**Volume per atom and density of crystals of four elements**

For 10 crystals of four elements, the volume per atom and density given here were calculated with SCAN+rVV10, using VASP 6.6.1. The mean atomic mass in the table is not a result of the calculations but follows directly from the chemical formula.

| crystal | structure | mean atomic mass (u) | volume per atom (Å³) | density (g/cm³) |
|---|---|---|---|---|
| ZrTiN2O | I4mm | 37 | 15.837 | 3.8 |
| AlBPN | Pmc2_1 | 21 | 10.659 | 3.2 |
| Ca2TiPtO6 | I4/m | 42 | 11.344 | 6.1 |
| Mg2GeSnP4 | I-4 | 45 | 23.243 | 3.2 |
| YInSeS | R3m | 79 | 27.404 | 4.8 |
| La2AlInO6 | R-3 | 52 | 12.330 | 6.9 |
| AlSiCN | P3m1 | 20 | 10.316 | 3.3 |
| Ga4InSb4P | I-4 | 91 | 27.542 | 5.5 |
| AlGaIn4As6 | P3m1 | 84 | 26.204 | 5.3 |
| LaTaSn2O6 | Fm-3m | 65 | 15.742 | 6.9 |

With 27.542 Å³, Ga4InSb4P shows the largest volume per atom of the set, while AlSiCN, with 10.316 Å³, shows the smallest. In general, a larger volume per atom goes together with a higher mean atomic mass in this set, although the relation is not strict. An exception is ZrTiN2O compared with La2AlInO6: its volume per atom is larger, 15.837 Å³ against 12.330 Å³, yet its mean atomic mass, 37 u, is lower than the 52 u of La2AlInO6. The 4 crystals that contain indium have a mean volume per atom of 23.370 Å³, against 14.524 Å³ for the remaining entries. It should be kept in mind that calculations of this type say nothing about whether all of these crystals can be made. Some exist only on paper.